## Calculated mean nearest-neighbour distance and density, crystals of three elements

This data set holds 6 crystals of three elements with their mean nearest-neighbour distance and density, all calculated with optB86b-vdW+U using VASP.

```
crystal,structure,mean nearest-neighbour distance (Å),density (g/cm³)
Hg2SeS,R3m,2.60,7.572
Cu6SiO8,F-43m,1.82,4.201
Cd2SeS,R3m,2.58,5.124
ZnGeP2,I-42d,2.35,4.130
Zn2SeS,R3m,2.34,4.886
AlCuTe2,I-42d,2.61,5.181
```

Of all entries, Hg2SeS had the highest density, at 7.572 g/cm³, and ZnGeP2 the lowest, at 4.130 g/cm³. Where the mean nearest-neighbour distance was larger, the density was mostly higher too. ZnGeP2 and Cu6SiO8 did not fit this. The mean nearest-neighbour distance of ZnGeP2 was larger (2.35 Å against 1.82 Å), but its density, 4.130 g/cm³, was lower than the 4.201 g/cm³ of Cu6SiO8. For the series Zn2SeS 4.886 g/cm³, Cd2SeS 5.124 g/cm³, Hg2SeS 7.572 g/cm³, where one element was replaced by the next heavier one in its group each time, the density rose throughout. The mean density was 5.861 g/cm³ for the 3 crystals that contain sulfur and 4.504 g/cm³ for the rest. Although Hg2SeS and AlCuTe2 were close in mean nearest-neighbour distance, at 2.60 Å and 2.61 Å, their densities of 7.572 g/cm³ and 5.181 g/cm³ were clearly apart.